## Calculated values of formation energy, mean nearest-neighbour distance and density for crystals that contain silicon

Using UPET 0.3.1 with PET-OMAD-S, the formation energy, mean nearest-neighbour distance and density were calculated for 12 crystals that contain silicon, and the table below presents them side by side. The column for mean atomic mass stands apart from the rest, because it is determined by the formula rather than obtained from the calculations.

```
crystal	structure	mean atomic mass (u)	formation energy (eV/atom)	mean nearest-neighbour distance (Å)	density (g/cm³)
Si3C	P2_1/m	24	0.60	2.016	2.64
Si4Sn	C2	46	0.07	2.399	3.42
ZnSiP2	I-42d	39	-0.32	2.278	3.45
Si7Sn3	I-4m2	55	0.11	2.461	3.86
Si5Ge3SnC3	P3m1	43	0.34	2.068	4.39
SiGeSn	C2/m	73	0.07	2.468	4.82
Si2Ge3SnC6	Cm	39	0.28	1.933	5.36
SiGe2Pb	F-43m	95	0.23	2.500	6.06
Cd2Si	antifluorite	84	0.19	2.755	6.52
TiWSi4	Amm2	57	-0.37	2.533	6.91
TaWSi3Ge	Amm2	87	-0.36	2.648	10.14
TiTa5Si3C3	Cm	89	-0.47	2.237	10.91
```

Cd2Si stands out with a mean nearest-neighbour distance of 2.755 Å, the largest in the table, while the mean nearest-neighbour distance of Si2Ge3SnC6, at 1.933 Å, is the smallest. The table suggests that the mean atomic mass follows the mean nearest-neighbour distance in the same direction, so that a larger mean nearest-neighbour distance generally goes along with a higher mean atomic mass.

TiWSi4 and TiTa5Si3C3 run against this tendency. TiWSi4 has the larger mean nearest-neighbour distance (2.533 Å against 2.237 Å), while its mean atomic mass of 57 u is lower than the 89 u of TiTa5Si3C3. Likewise, Cd2Si has a larger mean nearest-neighbour distance than SiGe2Pb, at 2.755 Å compared with 2.500 Å, and yet the mean atomic mass of Cd2Si (84 u) is lower than that of SiGe2Pb (95 u).